# Calculated band gap and Young's modulus of crystals that contain gallium

All values of band gap and Young's modulus in the table refer to 9 crystals that contain gallium and were computed with the unnamed code at the PBE level.

| crystal | structure | band gap (eV) | Young's modulus (GPa) |
|---|---|---|---|
| Ga2InAs2N | P3m1 | 0.00 | 43.52 |
| ScGaAu2S4 | P-3m1 | 0.81 | 56.33 |
| AlGa2Sb3 | Imm2 | 0.21 | 72.40 |
| Ca6GaN5 | P6_3/mcm | 0.83 | 74.94 |
| Sc2Ta2GaAs | F222 | 0.00 | 210.48 |
| AlGa2N3 | Imm2 | 2.27 | 269.37 |
| Sc3GaN4 | R-3m | 0.55 | 286.16 |
| TaGaB4 | Pmmm | 0.00 | 301.61 |
| Mn3GaC | Pm-3m | 0.00 | 304.88 |

A mean band gap of 0.91 eV is found for the 4 crystals that contain nitrogen, against 0.20 eV for the remaining crystals. The band gap does not follow the Young's modulus in any evident way across this set.